### Table of elastic constant C13 and formation energy for crystals that contain yttrium

The following table holds calculated values of the elastic constant C13 and formation energy for 8 crystals that contain yttrium. The calculations were done with r2SCAN+D3(BJ) in the unnamed plane-wave code.

| crystal | structure | C13 (GPa) | formation energy (eV/atom) |
|---|---|---|---|
| YTlO3 | R32 | 104 | −2.3148 |
| YBiS2O | P4/nmm | 35 | −2.0110 |
| YSc2AlN4 | I4/mmm | 128 | −1.8353 |
| YScAlN3 | P3m1 | 97 | −1.7658 |
| YSc2GaN4 | I4/mmm | 139 | −1.5880 |
| YSc2InN4 | I4/mmm | 124 | −1.5665 |
| YScGaN3 | P3m1 | 100 | −1.4285 |
| YScInN3 | P3m1 | 97 | −1.4031 |

Within this table, the formation energy gives no clear indication of the elastic constant C13. When one element is exchanged for heavier members of the same group, as in YSc2AlN4 128 GPa, YSc2GaN4 139 GPa, YSc2InN4 124 GPa, the elastic constant C13 does not rise or fall throughout. The highest elastic constant C13 in the table is found for YSc2GaN4 (139 GPa), and the lowest for YBiS2O (35 GPa).

These results say nothing about whether each crystal can be made, and some of the crystals exist only on paper.